## Computed bulk modulus and maximum zone-centre phonon frequency without LO shift for crystals that contain bismuth

Here are 14 crystals that contain bismuth. Their bulk modulus and maximum zone-centre phonon frequency without LO shift were calculated with SevenNet-0 in SevenNet 0.13.0.

| crystal | structure | bulk modulus (GPa) | max. phonon at Γ, no LO shift (cm⁻¹) |
|---|---|---|---|
| RbNa2BiI6 | Fm-3m | 20.94 | 128.01 |
| LiBiTe2 | R-3m | 32.40 | 220.48 |
| Al2In2BiAs3 | R3m | 46.71 | 288.42 |
| GaIn2BiS6 | R3 | 66.87 | 294.34 |
| LiMgBi | half-Heusler | 32.55 | 313.32 |
| LiBiO3 | R-3c | 98.41 | 573.26 |
| NaBiO3 | R3c | 86.73 | 579.98 |
| LaFe2BiO6 | R3 | 98.80 | 600.32 |
| Al2RuBiO6 | R3 | 143.29 | 634.61 |
| TaSn2BiO6 | R-3 | 74.29 | 654.14 |
| Ba2NbBiO6 | P4/mmm | 109.15 | 661.04 |
| TiAl2BiO6 | R3 | 152.19 | 675.99 |
| TaPb2BiO6 | R-3 | 111.10 | 686.05 |
| NbBiO4 | Cmmm | 151.89 | 702.42 |

Crystals with a higher bulk modulus mostly have a higher maximum zone-centre phonon frequency without LO shift too. LiBiO3 and TaSn2BiO6 go against this: LiBiO3 has the higher bulk modulus (98.41 GPa vs 74.29 GPa), yet its maximum zone-centre phonon frequency without LO shift is lower (573.26 cm⁻¹ vs 654.14 cm⁻¹). TiAl2BiO6 has the highest bulk modulus (152.19 GPa), RbNa2BiI6 the lowest (20.94 GPa).